# Volume per atom and formation energy across a set of crystals of space group I4mm

The workflow computed volume per atom and formation energy for 15 crystals of space group I4mm. It used PET-MAD-S 1.6 as the method and UPET 0.3.1 as the program. The results are collected in the following table.

| crystal | volume per atom (Å³) | formation energy (eV/atom) |
|---|---|---|
| CdPb2Te2Se | 31.0 | -0.5195 |
| In5Sn7 | 29.5 | 0.1439 |
| ZnPb4Se4S | 27.7 | -0.6146 |
| In4BiP3 | 25.5 | 0.0708 |
| LaYCuS4 | 20.3 | -1.7430 |
| Zn5TeSe2S2 | 20.0 | -0.5821 |
| SrAuSi3 | 19.4 | -0.3642 |
| SrPd2AsP | 18.8 | -0.8717 |
| CaIrSi3 | 17.4 | -0.6749 |
| Ti2Al2RhIrRu2 | 14.1 | -0.9781 |
| YSc2In2N5 | 12.6 | -1.2252 |
| Zr4Hf3C2N5 | 12.2 | -1.7270 |
| Zr2Nb3C2N3 | 11.6 | -1.2203 |
| YSc2Ga2N5 | 11.6 | -1.2506 |
| YSc2Al2N5 | 11.2 | -1.6276 |

Of all crystals in the table, CdPb2Te2Se has the largest volume per atom, with 31.0 Å³. YSc2Al2N5 has the smallest, with 11.2 Å³. Crystals with a larger volume per atom mostly have a higher formation energy as well.

The tendency does not hold for every pair. For LaYCuS4, the volume per atom is larger than for Ti2Al2RhIrRu2 (20.3 Å³ and 14.1 Å³), but the formation energy is lower (-1.7430 eV/atom and -0.9781 eV/atom). Going down the group in the series YSc2Al2N5 11.2 Å³, YSc2Ga2N5 11.6 Å³, YSc2In2N5 12.6 Å³, the volume per atom increases at every step.